Point defects in crystals that contain gallium, change in volume per atom and distance to the site's neighbours

Below are the change in volume per atom and distance to the site's neighbours for 8 point defects in crystals that contain gallium. I computed every value with PET-MAD-S 1.6 in UPET.

```
crystal     crystal structure                                           defect  change in volume (%)  mean distance to neighbours (Å)
GaInSb2                   R3m                                         6.25% Te                 0.612                           2.9071
Ti3Ga                P6_3/mmc                       In-doped, cell of 24 atoms                 1.869                           2.8921
GaTe                rock salt                       Zn-doped, cell of 54 atoms                -0.293                           2.8917
AlGa2As2N               I-4m2                       Pb-doped, cell of 30 atoms                 2.912                           2.5787
GaP                  wurtzite                                         12.5% Cd                 3.034                           2.4771
AlGaIn2As4               P3m1                       Si-doped, cell of 32 atoms                -0.016                           2.4633
GaAs                    I-4m2  12.5% Ge, +1% biaxial strain in the (001) plane                -0.140                           2.4273
GaInN2                    R3m                                            25% O                 2.228                           2.0383
```

The distance to the site's neighbours does not follow the change in volume per atom in any obvious way here.